**Computed c-axis lattice thermal conductivity at 300 K, formation energy, density and volume per atom for crystals that contain magnesium**

The c-axis lattice thermal conductivity at 300 K, formation energy, density and volume per atom of 9 crystals that contain magnesium were computed at the PET-OMAD-S level with UPET. The table below gives the results.

| crystal | c-axis lattice thermal conductivity at 300 K (W/(m K)) | formation energy (eV/atom) | density (g/cm³) | volume per atom (Å³) |
|---|---|---|---|---|
| MgHg2Te3 (P3m1) | 0.5 | −0.361 | 6.541 | 34.197 |
| MgAg2SnTe4 (I-42m) | 1.2 | −0.246 | 5.503 | 32.782 |
| SrMg2Bi2 (P-3m1) | 3.8 | −0.619 | 5.877 | 31.320 |
| MgCdSe2 (I-42d) | 4.0 | −0.887 | 4.509 | 27.126 |
| MgCdSeS (P3m1) | 7.3 | −0.951 | 4.057 | 25.352 |
| MgCd2S3 (P3m1) | 6.6 | −0.894 | 3.983 | 23.994 |
| MgCd2S3 (I-4m2) | 7.5 | −0.895 | 3.988 | 23.965 |
| Mg2Zn2TeS3 (P3m1) | 3.2 | −0.896 | 3.635 | 23.018 |
| MgSe (NiAs type) | 5.7 | −1.258 | 4.221 | 20.314 |

- Of all entries, MgCd2S3 (I-4m2) gave the highest c-axis lattice thermal conductivity at 300 K (7.5 W/(m K)) and MgHg2Te3 the lowest (0.5 W/(m K)).
- Where the c-axis lattice thermal conductivity at 300 K was higher, the formation energy was usually lower.
- MgCd2S3 (I-4m2) and MgSe went against this tendency. MgCd2S3 (I-4m2) had the higher c-axis lattice thermal conductivity at 300 K (7.5 W/(m K) against 5.7 W/(m K)), yet its formation energy (−0.895 eV/atom) was higher than that of MgSe (−1.258 eV/atom).
- The mean c-axis lattice thermal conductivity at 300 K was 1.6 W/(m K) for the 3 crystals that contain tellurium and 5.8 W/(m K) for all other entries.